This table holds the band gap and formation energy that I calculated for 6 crystals of three elements. The calculations were done with r2SCAN+D3(BJ) in the unnamed code.

<table>
<tr><th>crystal</th><th>structure</th><th>band gap (eV)</th><th>formation energy (eV/atom)</th></tr>
<tr><td>In7As6P</td><td>R3</td><td>0.295</td><td>-0.3688</td></tr>
<tr><td>AlB2N3</td><td>R32</td><td>1.763</td><td>-0.9020</td></tr>
<tr><td>NaWO3</td><td>cubic perovskite</td><td>0.000</td><td>-2.3125</td></tr>
<tr><td>ScB2N3</td><td>R32</td><td>0.000</td><td>-0.9658</td></tr>
<tr><td>GaB2N3</td><td>R32</td><td>1.083</td><td>-0.5819</td></tr>
<tr><td>Hf2TeSe3</td><td>Cm</td><td>0.215</td><td>-1.4036</td></tr>
</table>

- The largest value of formation energy in this set, -0.3688 eV/atom, is that of In7As6P. The smallest, -2.3125 eV/atom, is that of NaWO3.
- Crystals with a larger band gap mostly have a higher formation energy as well.
- This does not hold for AlB2N3 and In7As6P. Although AlB2N3 has the larger band gap (1.763 eV against 0.295 eV), its formation energy of -0.9020 eV/atom is lower than that of In7As6P, -0.3688 eV/atom.